Each of the 14 crystals of space group P3m1 that contain carbon in the table has been treated with PBEsol in GPAW, and the Fermi velocity, density and lattice parameter a given there are the results of these calculations.

```
crystal  mean Fermi velocity (×10⁵ m/s)  density (g/cm³)  a (Å)
ZrVSnC                            1.945              6.0   3.26
TaVC                              2.570             11.0   3.00
TiGeSnC                           2.755              5.7   3.38
VGeSnC                            2.863              6.0   3.41
HfSiSnC                           2.863              7.6   3.30
HfCrCN                            3.060             10.6   2.89
HfMoPC                            3.179              9.8   3.12
TaWSiC                            3.313             12.9   2.97
HfGeSnC                           3.707              8.3   3.39
MoSiC2                            3.713              5.4   3.10
TaMoCO                            3.836             11.8   2.88
HfTiCN                            4.073              9.7   3.08
Sn3C                              6.086              6.7   3.42
SiSnPbC                           7.876              7.1   3.42
```

Splitting the table, one finds a mean lattice parameter a of 3.37 Å among the 7 crystals that contain tin and of 3.01 Å among the others. Broadly speaking, density and lattice parameter a move in opposite directions: the crystals whose density is higher mostly show a smaller lattice parameter a. Counter to this trend, the density of HfGeSnC (8.3 g/cm³) is higher than that of MoSiC2 (5.4 g/cm³), and yet the lattice parameter a of HfGeSnC (3.39 Å) is larger than that of MoSiC2 (3.10 Å). Another departure concerns SiSnPbC, whose density of 7.1 g/cm³ is higher than the 5.7 g/cm³ of TiGeSnC. Even so, the lattice parameter a of SiSnPbC (3.42 Å) is larger than that of TiGeSnC (3.38 Å).